The table lists elastic constant C44, formation energy, Poisson's ratio and density for 14 crystals of space group Fm-3m, calculated with PBEsol in Quantum ESPRESSO.

| crystal | C44 (GPa) | formation energy (eV/atom) | Poisson's ratio | density (g/cm³) |
|---|---|---|---|---|
| AlIr7 | 256.49 | -0.2167 | 0.2530 | 20.4 |
| SrGe2PbO6 | 145.32 | -1.8843 | 0.2300 | 8.0 |
| Ba2TiMnO6 | 131.48 | -2.7637 | 0.2361 | 6.5 |
| Sr2MgSO6 | 122.59 | -2.3065 | 0.2222 | 5.1 |
| Sr2TaAlO6 | 121.83 | -3.1843 | 0.2417 | 6.8 |
| Sr2NbAlO6 | 119.41 | -3.1199 | 0.2418 | 5.5 |
| SrTi2PbO6 | 107.30 | -2.8310 | 0.2603 | 6.8 |
| AlPt7 | 92.53 | -0.3436 | 0.3685 | 19.6 |
| BaSrZr2O6 | 80.94 | -3.3679 | 0.2538 | 5.8 |
| Ba2LiBrO6 | 68.13 | -1.5326 | 0.2766 | 5.8 |
| HfTiPb2O6 | 58.97 | -2.4961 | 0.3208 | 9.5 |
| CuAu7 | 41.99 | 0.0016 | 0.4226 | 18.3 |
| Cs2LiAlH6 | 30.55 | -0.2886 | 0.3485 | 3.6 |
| KBa2BrO6 | 27.12 | -1.4530 | 0.2996 | 5.5 |

- The elastic constant C44 ranges from 27.12 GPa for KBa2BrO6 to 256.49 GPa for AlIr7.
- A higher Poisson's ratio tends to go with a lower elastic constant C44 in this set.
- Compare AlIr7 with Sr2MgSO6: Poisson's ratio 0.2530 and 0.2222, elastic constant C44 256.49 GPa and 122.59 GPa. Here the higher Poisson's ratio comes with the higher elastic constant C44.
- The Poisson's ratio barely differs between AlIr7 (0.2530) and BaSrZr2O6 (0.2538). The elastic constant C44 does: 256.49 GPa against 80.94 GPa.